# Crystals that contain nitrogen, band gaps

Below are band gaps for 14 crystals that contain nitrogen. The values were computed with HSE06, using Quantum ESPRESSO. The crystal structures were relaxed beforehand with PBEsol. The column of mean atomic mass follows directly from each formula.

| crystal | structure | mean atomic mass (u) | band gap (eV) |
|---|---|---|---|
| YN | rock salt | 51 | 1.03 |
| Hf2SN2 | P-3m1 | 83 | 1.46 |
| Hf2SN2 | P6_3/mmc | 83 | 1.84 |
| SrTiN2 | P4/nmm | 41 | 1.86 |
| Ba2HN | P-3m1 | 72 | 2.35 |
| Sr2HN | P-3m1 | 48 | 2.56 |
| Ba4Sr2H3N3 | C2/m | 64 | 2.57 |
| BaSr5H3N3 | P31m | 52 | 2.69 |
| BaSrHN | Cm | 60 | 2.69 |
| Sc2AlB3N6 | P31m | 19 | 3.63 |
| SrCN2 | R-3m | 32 | 4.37 |
| NaLiN2O6 | R-3 | 15 | 5.01 |
| AlBN2 | Pmc2_1 | 16 | 5.44 |
| BN | wurtzite | 12 | 6.64 |

As a tendency, band gap is smaller in crystals whose mean atomic mass is higher. The tendency does not hold for Ba2HN and YN. Although the mean atomic mass of Ba2HN (72 u) is higher than that of YN (51 u), its band gap (2.35 eV) is larger than that of YN (1.03 eV). The largest band gap belongs to BN, at 6.64 eV. The smallest belongs to YN, at 1.03 eV.